**Crystals that contain tellurium: density and volume per atom**

Here we collect the density and volume per atom of 12 crystals that contain tellurium. The values come from calculations with PBE, run in the unnamed code. The mean atomic mass is set by the formula of each crystal. The calculations do not affect it.

| crystal | structure | density (g/cm³) | mean atomic mass (u) | volume per atom (Å³) |
|---|---|---|---|---|
| GeSn3Te4 | R3m | 6.013 | 117.4 | 32.42 |
| Mg5Te3 | P-3m1 | 3.729 | 63.0 | 28.07 |
| HfSn2Te6 | P-31m | 6.535 | 131.3 | 33.36 |
| BiTe3 | R-3m | 7.316 | 147.9 | 33.58 |
| CdAg2SiTe4 | I-4 | 5.551 | 108.3 | 32.41 |
| TiCdTe3 | cubic perovskite | 5.749 | 108.6 | 31.37 |
| CdHg5Te6 | Cm | 7.095 | 156.7 | 36.69 |
| BeTe | P4_2/mbc | 3.266 | 68.3 | 34.73 |
| Be7Te | P3 | 3.430 | 23.8 | 11.54 |
| Bi2Te2O3 | P1 | 6.608 | 103.0 | 25.89 |
| Cd3TeSe2 | P3m1 | 5.415 | 103.8 | 31.83 |
| Si3Bi2Te2 | I4/mmm | 6.145 | 108.2 | 29.24 |

The lowest density belongs to BeTe (3.266 g/cm³). The highest belongs to BiTe3 (7.316 g/cm³). The density and the mean atomic mass tend to rise together. A higher density usually goes with a higher mean atomic mass.

Bi2Te2O3 and TiCdTe3 break the pattern. The density is 6.608 g/cm³ for Bi2Te2O3 and 5.749 g/cm³ for TiCdTe3. The mean atomic mass is 103.0 u for Bi2Te2O3 and 108.6 u for TiCdTe3, so that of Bi2Te2O3 is lower. More room per atom explains why TiCdTe3 is less dense than Bi2Te2O3. The volume per atom is 31.37 Å³ for TiCdTe3 and 25.89 Å³ for Bi2Te2O3. This outweighs the heavier atoms of TiCdTe3.